Computed maximum gap near the Fermi level and distance to the site's neighbours for point defects in crystals that contain germanium

Calculations with r2SCAN in the unnamed plane-wave code give the maximum gap near the Fermi level and distance to the site's neighbours of 20 point defects in crystals that contain germanium, collected in the table.

| crystal | crystal structure | defect | max. gap near the Fermi level (eV) | mean distance to neighbours (Å) |
|---|---|---|---|---|
| ZnGeO3 | R3c | Si-doped, cell of 40 atoms | 2.6 | 1.8274 |
| Ge3N4 | P6_3/m | Cu-doped, cell of 42 atoms | 1.8 | 1.8845 |
| GeO2 | P3_121 | Te-doped, cell of 27 atoms | 3.6 | 1.9613 |
| Ge2SnO6 | C2 | Ag-doped, cell of 36 atoms | 1.6 | 2.0136 |
| MgSc2GeO6 | P2_1/c | N-doped, cell of 40 atoms | 2.7 | 2.1193 |
| Si5GeN8 | I-4 | Bi-doped, cell of 56 atoms | 2.1 | 2.1643 |
| ZrHfSiGeO8 | I-4 | Ta-doped, cell of 48 atoms | 3.6 | 2.1780 |
| ThGeO4 | I4_1/amd | Ta-doped, cell of 36 atoms | 3.4 | 2.2424 |
| SiGe4 | I-4m2 | P-doped, cell of 30 atoms | 0.5 | 2.4282 |
| SiGe | P3m1 | Al-doped, cell of 24 atoms | 0.6 | 2.4443 |
| BeCdGe2As4 | I-4 | Ga-doped, cell of 40 atoms | 0.7 | 2.4693 |
| Si7Ge4Sn | Cm | As-doped, cell of 24 atoms | 0.5 | 2.5109 |
| SiGe3 | P-4m2 | In-doped, cell of 64 atoms | 0.4 | 2.5657 |
| Si5Ge7Sn2 | Imm2 | In-doped, cell of 28 atoms | 0.3 | 2.6090 |
| K2GeAs2 | Ibam | Sn-doped, cell of 30 atoms | 0.7 | 2.6815 |
| MgGeP2 | I-42d | Te-doped, cell of 32 atoms | 1.3 | 2.7319 |
| GeSn2Se5S | – | Bi-doped, sheet, cell of 27 atoms | 0.8 | 2.7985 |
| Ge2SnTe2Se | Cm | P-doped, cell of 24 atoms | 0.2 | 2.8609 |
| Sc2GeTe4 | I-4m2 | Ga-doped, cell of 35 atoms | 0.5 | 2.9823 |
| MgCu2GeTe4 | I-42m | Pb-doped, cell of 40 atoms | 0.3 | 3.0938 |

A larger distance to the site's neighbours mostly goes with a smaller maximum gap near the Fermi level. Compared with P-doped SiGe4, Te-doped MgGeP2 has a larger distance to the site's neighbours, 2.7319 Å against 2.4282 Å, and nevertheless a larger maximum gap near the Fermi level, 1.3 eV against 0.5 eV. Likewise, Ta-doped ZrHfSiGeO8 combines a larger distance to the site's neighbours than Cu-doped Ge3N4 (2.1780 Å vs. 1.8845 Å) with a larger maximum gap near the Fermi level (3.6 eV vs. 1.8 eV). Crystals that contain oxygen, 6 in number, average 2.9 eV in maximum gap near the Fermi level, while the rest average 0.8 eV.